## Distance to the site's neighbours and change in volume per atom of point defects in crystals that contain tin

For 14 point defects in crystals that contain tin, the table gives the distance to the site's neighbours and change in volume per atom, as calculated with HSE06 in the unnamed plane-wave code.

| crystal | crystal structure | defect | mean distance to neighbours (Å) | change in volume (%) |
|---|---|---|---|---|
| SiGe4SnN8 | I-4 | In-doped, cell of 28 atoms | 2.097 | 3.14 |
| Sn | diamond | 3.12% Fe | 2.665 | -1.30 |
| In2SnBi2 | C2/m | Mg-doped, cell of 30 atoms | 3.069 | -0.12 |
| SrSnO3 | Imma | 16.7% S | 2.479 | 12.28 |
| Ag4SnBi | F-43m | Si-doped, cell of 24 atoms | 3.353 | -2.11 |
| AuSn | NiAs type | 4.17% Ag | 2.880 | -0.35 |
| Pt3Sn4 | R-3m | 6.25% Pb | 2.938 | 0.77 |
| Cu3Sn | P6_3/mmc | Ni-doped, cell of 24 atoms | 2.702 | -0.83 |
| SiSn6O8 | F-43m | Pb-doped, cell of 30 atoms | 2.217 | 0.61 |
| SnTe | rock salt | 3.7% S | 3.107 | 0.92 |
| Nb3Sn | Pm-3n | Zr-doped, cell of 32 atoms | 3.117 | 0.75 |
| Ba2SnO4 | I4/mmm | S-doped, cell of 35 atoms | 2.409 | 4.27 |
| GeSn4Te5 | I4 | Au-doped, cell of 40 atoms | 2.977 | -1.50 |
| SnS2 | Fd-3m | 12.5% Si | 2.342 | -3.13 |

The largest change in volume per atom belongs to SrSnO3 with 16.7% S, at 12.28 %. The smallest belongs to SnS2 with 12.5% Si, at -3.13 %. Distance to the site's neighbours and change in volume per atom appear unrelated in these data. The 3 crystals that contain oxygen have a mean change in volume per atom of 5.72 %, the others one of -0.34 %.